For 9 crystals that contain iodine, the elastic constant C11, elastic constant C44, Young's modulus and band gap given below were calculated with PBE using VASP. Measured band gaps are usually larger than those obtained with PBE.

| crystal | C11 (GPa) | C44 (GPa) | Young's modulus (GPa) | band gap (eV) |
|---|---|---|---|---|
| Sc2PI3 (P4/mmm) | 98.53 | 16 | 67.50 | 0.0 |
| NaLaAsI (P4/mmm) | 85.33 | 13 | 55.56 | 0.3 |
| Cs2GePbI6 (P4/mmm) | 36.02 | 5 | 20.02 | 0.9 |
| Tl2IBr (P4/mmm) | 34.38 | 2 | 14.84 | 2.0 |
| AgI (zinc blende) | 31.10 | 10 | 17.72 | 1.3 |
| NaCaLaI6 (P312) | 24.40 | 9 | 18.64 | 2.8 |
| CsNaI2 (P-3m1) | 15.98 | 7 | 12.93 | 3.5 |
| CsRbI2 (R-3m) | 14.45 | 7 | 11.41 | 3.8 |
| Cs3IBr2 (P-6m2) | 12.88 | 5 | 10.77 | 3.7 |

The elastic constant C11 and the band gap tend to move in opposite directions: a higher elastic constant C11 usually means a smaller band gap. The tendency does not hold for Tl2IBr and AgI. Although Tl2IBr has the higher elastic constant C11, 34.38 GPa compared with 31.10 GPa, its band gap of 2.0 eV is larger than the 1.3 eV of AgI.